Results for films that contain oxygen: electron affinity, minimum direct gap and ionisation energy

In the table, calculated values of the electron affinity, minimum direct gap and ionisation energy are given for 12 films that contain oxygen. The calculations were performed with GPAW 26.7.0 at the PBEsol+D3 level. The crystal structures had been relaxed beforehand with PBE.

| crystal | crystal structure | film | electron affinity (eV) | minimum direct gap (eV) | ionisation energy (eV) |
|---|---|---|---|---|---|
| GeSnO4(110) | I4_1md | 9.4 Å | 6.516 | 1.453 | 7.969 |
| SiO2(110) | C222_1 | 13.2 Å | 4.532 | 1.628 | 6.160 |
| LiO(11-20) | P6_3/mmc | 7.9 Å | 2.689 | 1.837 | 4.521 |
| SnSiO4(010) | Cmmm | 6.5 Å | 6.024 | 1.566 | 7.571 |
| SiGeO4(001) | P2_1/c | 7.1 Å | 4.081 | 2.930 | 7.011 |
| LiAlO2(001) | P4_12_12 | 6.3 Å | 2.541 | 3.802 | 6.343 |
| Al2O3(0001) | R-3c | 6.6 Å | 1.997 | 4.891 | 6.888 |
| Li2O(311) | antifluorite | 12.6 Å | 1.486 | 2.961 | 4.228 |
| LiBO2(110) | I-42d | 7.4 Å | 0.615 | 6.001 | 6.362 |
| InCuO2(11-20) | R-3m | 10.1 Å | 4.502 | 0.197 | 4.699 |
| ZnSnO3(001) | C2/m | 18.0 Å | 6.484 | 1.184 | 7.598 |
| GeO2(001) | Pa-3 | 7.1 Å | 6.477 | 1.478 | 7.956 |

Where the ionisation energy is higher, the electron affinity is mostly larger too. Al2O3(0001) goes against this: its ionisation energy is higher than that of InCuO2(11-20) (6.888 eV against 4.699 eV), yet its electron affinity is smaller (1.997 eV against 4.502 eV). A mean ionisation energy of 7.713 eV is obtained for the 3 crystals that contain tin, compared with 6.019 eV for the rest.